**Calculated substitution energy, density of states near the Fermi level, change in volume per atom and distance to the site's neighbours of indium-doped crystals that contain germanium**

We report here the substitution energy, density of states near the Fermi level, change in volume per atom and distance to the site's neighbours of 11 indium-doped crystals that contain germanium. Each value comes from an r2SCAN calculation run in the unnamed plane-wave code.

\begin{tabular}{lrrrrrr}
\hline
crystal & crystal structure & defect & substitution energy (eV) & DOS within 0.4 eV of the Fermi level (states/eV per atom) & change in volume (\%) & mean distance to neighbours (Å) \\
\hline
Cu2GeS3 & Imm2 & In-doped, cell of 30 atoms & -0.90 & 0.245 & 1.6 & 2.476 \\
CuPdSi2Ge2 & R3m & In-doped, cell of 24 atoms & -0.49 & 0.305 & 2.1 & 2.816 \\
SiGeSn2 & P3m1 & In-doped, cell of 32 atoms & 0.01 & 0.113 & -0.3 & 2.611 \\
Si7Ge & R3 & In-doped, cell of 32 atoms & 0.69 & 0.118 & 1.1 & 2.600 \\
TaGe2 & P6\_222 & In-doped, cell of 27 atoms & 0.72 & 0.299 & 1.5 & 2.853 \\
Ti2SiGe & Pmmm & In-doped, cell of 32 atoms & 1.02 & 0.582 & 1.7 & 2.871 \\
WSiGe & Amm2 & In-doped, cell of 24 atoms & 1.06 & 0.208 & 1.9 & 2.767 \\
Si9GeC2 & Cm & In-doped, cell of 24 atoms & 1.52 & 0.165 & 2.2 & 2.175 \\
Si6GeC5 & Pmm2 & In-doped, cell of 48 atoms & 1.57 & 0.052 & 2.2 & 2.187 \\
Hf2Ge & I4/mcm & In-doped, cell of 24 atoms & 2.01 & 0.452 & 2.0 & 2.857 \\
W4Si7Ge & Amm2 & In-doped, cell of 36 atoms & 2.22 & 0.175 & 1.9 & 2.712 \\
\hline
\end{tabular}

The distance to the site's neighbours and the density of states near the Fermi level tend to rise together: a larger distance to the site's neighbours usually comes with a higher density of states near the Fermi level. An exception is found in In-doped SiGeSn2 and In-doped Cu2GeS3. The distance to the site's neighbours is 2.611 Å for In-doped SiGeSn2 and 2.476 Å for In-doped Cu2GeS3, so In-doped SiGeSn2 has the larger distance to the site's neighbours, while its density of states near the Fermi level, 0.113 states/eV per atom, is lower than that of In-doped Cu2GeS3, 0.245 states/eV per atom. The distance to the site's neighbours is almost equal for In-doped TaGe2 (2.853 Å) and In-doped Ti2SiGe (2.871 Å), whereas the density of states near the Fermi level is 0.299 states/eV per atom for the former and 0.582 states/eV per atom for the latter. The defects are treated as neutral. Atoms added or removed are exchanged with the pure elements, and the energies are given on that basis.